Elastic constant C13, volume per atom, lattice parameter c and elastic constant C44 for a set of crystals of space group I4/m that contain nitrogen

Listed below are the elastic constant C13, volume per atom, lattice parameter c and elastic constant C44 of 7 crystals of space group I4/m that contain nitrogen. All values were obtained from PET-OMAD-S calculations in UPET 0.3.1.

\begin{tabular}{lrrrr}
\hline
crystal & C13 (GPa) & volume per atom (Å³) & c (Å) & C44 (GPa) \\
\hline
Sc4InN5 & 113.38 & 11.419 & 4.5051 & 143.41 \\
YAl4N5 & 136.73 & 9.704 & 4.4184 & 135.50 \\
Y4HfN5 & 98.88 & 13.530 & 4.7660 & 133.45 \\
Hf5CN4 & 108.20 & 11.540 & 4.5138 & 133.13 \\
Nb4CN4 & 145.36 & 11.269 & 4.2509 & 112.54 \\
YIn4N5 & 103.33 & 12.944 & 4.7570 & 105.17 \\
HfNb4N5 & 131.31 & 10.759 & 4.3500 & 88.00 \\
\hline
\end{tabular}

Y4HfN5 has the largest volume per atom of all entries, 13.530 Å³, while YAl4N5 has the smallest volume per atom, 9.704 Å³. With some exceptions, the crystals with a larger volume per atom are those with a lower elastic constant C13.

Nb4CN4 and YAl4N5 do not follow this trend. Nb4CN4 has the larger volume per atom (11.269 Å³ against 9.704 Å³), but its elastic constant C13 is higher (145.36 GPa against 136.73 GPa). The volume per atom is almost equal for Sc4InN5 and Nb4CN4, at 11.419 Å³ and 11.269 Å³. The elastic constant C13, in contrast, is 113.38 GPa for Sc4InN5 and 145.36 GPa for Nb4CN4.